The table below lists the formation energy and band gap of 8 crystals that contain chlorine, calculated with PBEsol in Quantum ESPRESSO 7.5.

```
crystal	formation energy (eV/atom)	band gap (eV)
CrAs4H12ICl2 (C2/m)	-0.129	1.36
KNbNCl (P-6m2)	-0.609	0.00
Tl2Ge2Br3Cl3 (P-4m2)	-0.831	0.22
Cs2Pb2Br3Cl3 (Pmm2)	-1.484	1.70
Ba10As5Br4Cl (R-3m)	-1.682	1.02
Cs4NbGaCl12 (R-3m)	-1.682	0.72
Ca2PdCl2O2 (I4/mmm)	-1.934	0.00
CaCl2 (fluorite)	-2.443	4.70
```

The highest formation energy in the table belongs to CrAs4H12ICl2 and the lowest formation energy to CaCl2. No clear connection between the formation energy and the band gap can be seen in this table. Band gaps calculated with PBEsol are usually smaller than measured ones.